## Table of substitution energy and maximum gap near the Fermi level for point defects in crystals that contain barium

Calculations with PBEsol in SIESTA 5.4.2 were carried out for 6 point defects in crystals that contain barium, and the resulting substitution energy and maximum gap near the Fermi level are collected below.

```json
[
  {"crystal": "Ba2TiSnO6", "crystal structure": "Amm2", "defect": "Bi-doped, cell of 40 atoms", "substitution energy (eV)": 8.02, "max. gap near the Fermi level (eV)": 0.99},
  {"crystal": "BaTi2PbO6", "crystal structure": "I4mm", "defect": "N-doped, cell of 40 atoms", "substitution energy (eV)": 4.78, "max. gap near the Fermi level (eV)": 1.08},
  {"crystal": "Ba2ZnMoO6", "crystal structure": "Fm-3m", "defect": "N-doped, cell of 40 atoms", "substitution energy (eV)": 4.70, "max. gap near the Fermi level (eV)": 1.63},
  {"crystal": "Ba2ZrSnO6", "crystal structure": "P4/mmm", "defect": "N-doped, cell of 40 atoms", "substitution energy (eV)": 4.94, "max. gap near the Fermi level (eV)": 2.20},
  {"crystal": "Ba3SrNb2O9", "crystal structure": "P-3m1", "defect": "Ca-doped, cell of 30 atoms", "substitution energy (eV)": 1.11, "max. gap near the Fermi level (eV)": 2.82},
  {"crystal": "Ba2LaNbO6", "crystal structure": "C2/m", "defect": "Cl-doped, cell of 30 atoms", "substitution energy (eV)": 3.14, "max. gap near the Fermi level (eV)": 3.14}
]
```

The substitution energy is highest for Bi-doped Ba2TiSnO6, with 8.02 eV, and lowest for Ca-doped Ba3SrNb2O9, with 1.11 eV. A higher substitution energy mostly goes with a smaller maximum gap near the Fermi level. One departure from this is found for N-doped Ba2ZrSnO6 compared with N-doped BaTi2PbO6. The substitution energy is higher for N-doped Ba2ZrSnO6 (4.94 eV against 4.78 eV), but the maximum gap near the Fermi level is larger (2.20 eV against 1.08 eV).

The defects considered are neutral, and the energies refer to atoms exchanged with the pure elements.